# Mean nearest-neighbour distance and minimum direct gap in a set of films that contain silicon

The table below lists the mean nearest-neighbour distance and minimum direct gap of 18 films that contain silicon, and every value in it was calculated with PBEsol in VASP.

```
crystal          crystal structure                              film  mean nearest-neighbour distance (Å)  minimum direct gap (eV)
Mg3BeSi2(111)                    –           15 Å, Be at the surface                                 2.68                      0.9
Si3Cl(111)                       –  9 Å, H-capped, Cl at the surface                                 2.21                      1.4
ZrSiO4(100)               I4_1/amd                             9.9 Å                                 1.72                      4.4
MgSiP2(010)                 Pna2_1                             4.0 Å                                 2.23                      1.7
Al2Ga2SiO8(001)               C2/m                            22.3 Å                                 1.80                      1.8
LiInSi2O6(001)                C2/c                             5.1 Å                                 1.69                      1.3
ZnSiN2(11-20)                 R-3m                             5.6 Å                                 1.83                      1.1
Mg4SiGe(11-20)                R-3m                            11.2 Å                                 2.71                      0.2
Cu2SiSeS2(010)                Imm2                             5.5 Å                                 2.17                      0.7
Mg2SiSnO6(100)                   –           10 Å, Sn at the surface                                 1.86                      2.3
TiSiC2(10-10)               P6_3mc                            14.0 Å                                 1.90                      0.5
SiO2(100)                 P4_12_12                             5.0 Å                                 1.63                      5.7
CaLi2SiO4(100)               I-42m                             5.0 Å                                 1.78                      3.6
Mg2Si3GeN6(110)                  –           10 Å, Ge at the surface                                 1.79                      2.5
LaTaSi2O8(100)               I-4m2                             6.9 Å                                 1.73                      3.3
Si4GeC3(010)                    Cm                             6.4 Å                                 1.89                      1.1
ZrSiC2(11-20)                  R3m                             9.9 Å                                 1.93                      0.9
Y2Si3N4O3(100)             P-42_1m                             7.6 Å                                 1.73                      1.4
```

If we sort the table by minimum direct gap, SiO2(100) comes out on top with 5.7 eV, and Mg4SiGe(11-20) sits at the bottom with 0.2 eV. As a rule of thumb for this table, a larger mean nearest-neighbour distance mostly comes with a smaller minimum direct gap, even if not every pair of crystals follows it. Not every pair follows the trend, however. Mg2SiSnO6(100) has a larger mean nearest-neighbour distance than LiInSi2O6(001), with 1.86 Å compared with 1.69 Å, but its minimum direct gap of 2.3 eV is larger than the 1.3 eV of LiInSi2O6(001). Likewise, MgSiP2(010) and ZnSiN2(11-20) do not follow the pattern. With 2.23 Å, MgSiP2(010) has the larger mean nearest-neighbour distance, compared with 1.83 Å for ZnSiN2(11-20), and yet the minimum direct gap of MgSiP2(010), which is 1.7 eV, is larger than that of ZnSiN2(11-20), which is 1.1 eV. Looking only at the mean nearest-neighbour distance, we could hardly tell ZrSiO4(100) (1.72 Å) from LiInSi2O6(001) (1.69 Å). Their minimum direct gap, on the other hand, is clearly different, with 4.4 eV and 1.3 eV. The mean minimum direct gap is 3.0 eV for the 8 crystals that contain oxygen and 1.1 eV for the crystals that remain.